# Calculated band gaps of crystals that contain sulfur

The table holds band gaps for 13 crystals that contain sulfur. The values come from LDA calculations run in GPAW. The crystal structures were relaxed beforehand with PBEsol. The mean atomic mass column follows directly from each formula.

```
crystal             band gap (eV)  mean atomic mass (u)
AlGa2InS6 (Cm)                1.0                  47.4
BiSbS3 (Cc)                   0.4                  85.4
MgPbS2 (Pmmn)                 1.1                  73.9
Pb6TeSe2S3 (P2/m)             0.0                 135.4
CsRbW4S12 (F-43m)             0.0                  74.4
Mg2ZnCdS4 (Pm)                1.9                  44.3
Zn2Hg4Te3SeS2 (Pm)            0.0                 121.6
Be2GaCuS4 (I-42m)             2.2                  34.9
Li8S3O (Pm-3m)                2.9                  14.0
ZnCd5SeS5 (P3m1)              0.6                  72.2
In2CS (R3m)                   0.0                  68.4
HgPbSeS (P3m1)                0.4                 129.7
V2HgS4 (spinel)               0.0                  61.5
```

The tendency is clear but not strict: a larger band gap usually means a lower mean atomic mass. Compare BiSbS3 with In2CS: band gap 0.4 eV against 0.0 eV, mean atomic mass 85.4 u against 68.4 u. The band gap of BiSbS3 is larger, yet its mean atomic mass is higher. Mean band gap: 0.1 eV for the 3 crystals that contain mercury, 1.0 eV for the rest.